# Crystals that contain bromine and their Poisson's ratio, formation energy and volume per atom

The table lists the Poisson's ratio, formation energy and volume per atom of 11 crystals that contain bromine. All values were calculated with PET-OMat-S+D3(BJ) in UPET.

```
crystal      structure  Poisson's ratio  formation energy (eV/atom)  volume per atom (Å³)
InAgBr4         P2_1/c           0.3571                      -0.877                  28.8
RbIn2AgBr8         P-1           0.3287                      -1.133                  30.9
YTaBr5Cl3           P1           0.3112                      -1.700                  31.2
YTaBr7Cl            P1           0.3049                      -1.603                  32.1
Rb2SnBr6         Fm-3m           0.3023                      -1.514                  34.1
In2IBr            Amm2           0.2931                      -0.775                  33.8
TiPbBr6             R3           0.2897                      -1.340                  32.0
Bi3SbS4Br4          Pm           0.2882                      -0.726                  26.7
TaBiBr8           P2/m           0.2879                      -1.035                  32.0
Mg4Pb2I11Br         Pm           0.2707                      -1.238                  35.3
Mg2SnBr6          C2/m           0.2657                      -1.520                  28.9
```

The Poisson's ratio is highest for InAgBr4 and lowest for Mg2SnBr6. The Poisson's ratio and the volume per atom show no clear relation in this table. The 3 crystals that contain indium have a mean Poisson's ratio of 0.3263. The others have a mean of 0.2901.